Listed here are the maximum zone-centre phonon frequency without LO shift, longitudinal speed of sound, lattice parameter a and elastic constant C12 of 11 crystals of the Cu3Au type, as obtained from PBEsol calculations run in GPAW.

| crystal | max. phonon at Γ, no LO shift (cm⁻¹) | longitudinal speed of sound (km/s) | a (Å) | C12 (GPa) |
|---|---|---|---|---|
| CaPb3 | 154.94 | 2.70 | 4.8578 | 35.11 |
| LaGa3 | 175.83 | 4.24 | 4.3946 | 42.33 |
| MgIn3 | 166.84 | 3.05 | 4.5536 | 42.58 |
| YPb3 | 124.47 | 2.64 | 4.7971 | 53.87 |
| Al3Rh | 367.42 | 6.31 | 3.8517 | 112.07 |
| Fe3Sb | 255.24 | 4.67 | 3.7681 | 113.73 |
| LuPd3 | 182.92 | 4.42 | 4.0225 | 128.11 |
| YPt3 | 202.26 | 4.29 | 4.0618 | 154.06 |
| NiAu3 | 177.56 | 3.60 | 3.9701 | 171.30 |
| Pt3Sn | 175.91 | 4.20 | 4.0062 | 190.81 |
| Ni3Pt | 265.41 | 5.34 | 3.6035 | 194.47 |

The elastic constant C12 ranges from 35.11 GPa for CaPb3 to 194.47 GPa for Ni3Pt. Crystals with a higher elastic constant C12 mostly have a smaller lattice parameter a. The tendency does not hold for YPt3 and Al3Rh. With 154.06 GPa against 112.07 GPa, YPt3 has the higher elastic constant C12, but with 4.0618 Å against 3.8517 Å, its lattice parameter a is larger. Averaged over the 3 crystals that contain platinum, the elastic constant C12 is 179.78 GPa. The remaining crystals give a mean of 87.39 GPa.